**Computed values of density and band gap for crystals of space group Pm that contain selenium**

For 7 crystals of space group Pm that contain selenium, the density and band gap were obtained from r2SCAN calculations carried out with VASP, and the results are collected in the following table.

```
crystal	density (g/cm³)	band gap (eV)
Hf2Te3Se	7.26	0.000
SnPbTeSe	6.75	0.578
In3AgSbAsSe2	5.59	0.000
Zn2TeSe	5.49	1.497
Mg3ZnCd4Te5Se3	4.88	1.429
Mg4Cd4Te5Se3	4.65	1.644
Mg3ZnSe2S2	3.18	2.923
```

A higher density is usually accompanied by a smaller band gap in this table. Not every crystal fits. SnPbTeSe has a higher density than In3AgSbAsSe2 (6.75 g/cm³ against 5.59 g/cm³), but a larger band gap (0.578 eV against 0.000 eV).